The table summarizes the entropy at 298 K, isotopically pure lattice thermal conductivity at 300 K and longitudinal speed of sound computed for 12 crystals of space group P-4m2 that contain phosphorus, using the PBEsol method as implemented in VASP.

```
crystal    entropy at 298 K (J/(K·mol of atoms))  lattice thermal conductivity at 300 K, single isotopes (W/(m K))  longitudinal speed of sound (km/s)
In2SbP                                     38.66                                                              11.7                                 4.0
Ga3InP4                                    27.85                                                              45.5                                 5.7
Al2AsP                                     24.43                                                              50.3                                 6.7
Li2Zn2AsP                                  27.11                                                               5.8                                 5.5
Ga4AsP3                                    27.91                                                              42.5                                 5.8
Ga2SbP                                     32.77                                                              24.3                                 4.8
Al4AsP3                                    22.83                                                              42.7                                 7.2
Al3InP4                                    23.97                                                              27.9                                 6.7
In4AsP3                                    33.98                                                              32.7                                 4.6
Ga2AsP                                     29.59                                                              38.9                                 5.4
In2AsP                                     35.69                                                              37.2                                 4.3
AlGa2InP4                                  26.60                                                              32.2                                 6.0
```

As a general tendency, crystals whose entropy at 298 K is higher have a lower longitudinal speed of sound. This tendency is not followed by Ga4AsP3 and Li2Zn2AsP. Although the entropy at 298 K of Ga4AsP3 is higher (27.91 J/(K·mol of atoms) against 27.11 J/(K·mol of atoms)), its longitudinal speed of sound of 5.8 km/s is higher than the 5.5 km/s of Li2Zn2AsP. The longitudinal speeds of sound range from 4.0 km/s for In2SbP to 7.2 km/s for Al4AsP3.